All entries are calculated values: the density, volume per atom and formation energy of 10 crystals that contain sulfur, computed with PBE+D3(BJ) using VASP.

| crystal | structure | density (g/cm³) | volume per atom (Å³) | formation energy (eV/atom) |
|---|---|---|---|---|
| HgPbSeS | P-6m2 | 6.79 | 31.736 | −0.15 |
| Sb4Te4SeS | C2/m | 6.31 | 29.154 | −0.20 |
| SnSeS | P2_1/m | 5.28 | 24.089 | −0.44 |
| Ti2SeS2 | P-3m1 | 3.61 | 21.945 | −0.98 |
| Nb2TeSe2S | P3m1 | 6.44 | 21.639 | −0.81 |
| Ti3MoTe3Se4S | Pm | 6.21 | 21.617 | −0.77 |
| ZnGa2S4 | P-42m | 3.88 | 20.355 | −0.82 |
| TaNbSe2S2 | Cm | 6.90 | 19.903 | −1.00 |
| NbWTeS3 | P-6m2 | 7.18 | 19.306 | −0.81 |
| TiMo3SeS7 | P3m1 | 4.98 | 17.760 | −1.02 |

HgPbSeS and TiMo3SeS7 mark the two ends of the formation energy range, at −0.15 eV/atom and −1.02 eV/atom respectively. A higher formation energy is, for most entries, accompanied by a larger volume per atom.

Compared with Ti2SeS2, NbWTeS3 combines a higher formation energy (−0.81 eV/atom versus −0.98 eV/atom) with a smaller volume per atom (19.306 Å³ versus 21.945 Å³), contrary to the tendency stated above. The 3 crystals that contain titanium have a mean formation energy of −0.92 eV/atom, compared with −0.60 eV/atom for the others.